Calculated defect formation energy, density of states near the Fermi level and maximum atomic spin moment of point defects in crystals that contain cobalt

Here we collect the defect formation energy, density of states near the Fermi level and maximum atomic spin moment of 7 point defects in crystals that contain cobalt. The values come from calculations with PBE, run in VASP.

```
crystal	crystal structure	defect	defect formation energy (eV)	DOS within 0.4 eV of the Fermi level (states/eV per atom)	max. spin moment of an atom (μB)
CoNiCu	P3m1	Co vacancy, cell of 26 atoms	1.434	1.1	1.71
Fe3CoB2	Fmm2	Fe vacancy (next to 4 B, 4 Co and 7 Fe), cell of 35 atoms	1.900	0.8	2.26
CoIr	R-3m	Co vacancy, −1.5% biaxial strain in the (0001) plane, cell of 31 atoms	1.712	1.4	1.54
MnCoNi6	P4/mmm	Mn vacancy, cell of 31 atoms	1.835	1.2	3.40
Al3CoPtRh	P4mm	Al vacancy (next to 4 Pt and 4 Rh), cell of 23 atoms	1.670	0.4	0.50
AlCo	CsCl type	Co-on-Al antisite, cell of 32 atoms	0.748	0.6	1.54
Al2CoRh	P4/mmm	Rh-on-Co antisite, cell of 32 atoms	-0.856	0.3	0.37
```

The smallest maximum atomic spin moment belongs to the Rh-on-Co antisite in Al2CoRh (0.37 μB). The largest belongs to the Mn vacancy in MnCoNi6 (3.40 μB). The maximum atomic spin moment and the defect formation energy tend to rise together. A larger maximum atomic spin moment usually goes with a higher defect formation energy.

The Co vacancy in CoNiCu and the Co vacancy in CoIr go against this trend. The Co vacancy in CoNiCu has the larger maximum atomic spin moment of the two, 1.71 μB against 1.54 μB. Yet its defect formation energy is lower: 1.434 eV against 1.712 eV. The 3 crystals that contain aluminium have a mean maximum atomic spin moment of 0.80 μB. The others have a mean of 2.23 μB.

The defect energies assume neutral defects. Atoms are exchanged with the pure elements.